Values of change in volume per atom, density of states near the Fermi level and distance to the site's neighbours are given for 10 point defects in crystals that contain silicon. All were obtained from PBEsol calculations performed with VASP.

| crystal | crystal structure | defect | change in volume (%) | DOS within 0.4 eV of the Fermi level (states/eV per atom) | mean distance to neighbours (Å) |
|---|---|---|---|---|---|
| Si4GeC3 | P-43m | Ga-doped, cell of 32 atoms | 0.624 | 0.2 | 2.1426 |
| Si4Ge3Sn | P3m1 | In-doped, cell of 32 atoms | -0.239 | 0.1 | 2.5230 |
| PdPtSi | I-4m2 | Ag-doped, cell of 24 atoms | 0.898 | 0.4 | 2.5352 |
| Cr3Si | Pm-3n | Ti-doped, cell of 32 atoms | 1.106 | 0.7 | 2.6252 |
| WSi2 | I4/mmm | 10% Ga, −0.5% biaxial strain in the (001) plane | 0.991 | 0.2 | 2.6372 |
| Pd2Si | P-62m | 11.1% Bi | 4.221 | 0.2 | 2.6561 |
| PdPt2IrSi4 | Pm | In-doped, cell of 32 atoms | 1.710 | 0.2 | 2.7145 |
| SiGe2Sn | P3m1 | 25% Bi | 2.256 | 0.2 | 2.7838 |
| NiPd2PtSi4 | P4mm | 25% Sb, −2.4% biaxial strain in the (001) plane | 8.232 | 0.4 | 2.8125 |
| PtSi | Pnma | 25% Sb | 9.732 | 0.3 | 2.8127 |

In general, the distance to the site's neighbours is larger where the change in volume per atom is larger. Ga-doped Si4GeC3 departs from this tendency: its change in volume per atom is larger than that of In-doped Si4Ge3Sn (0.624 % against -0.239 %), yet its distance to the site's neighbours is smaller (2.1426 Å against 2.5230 Å).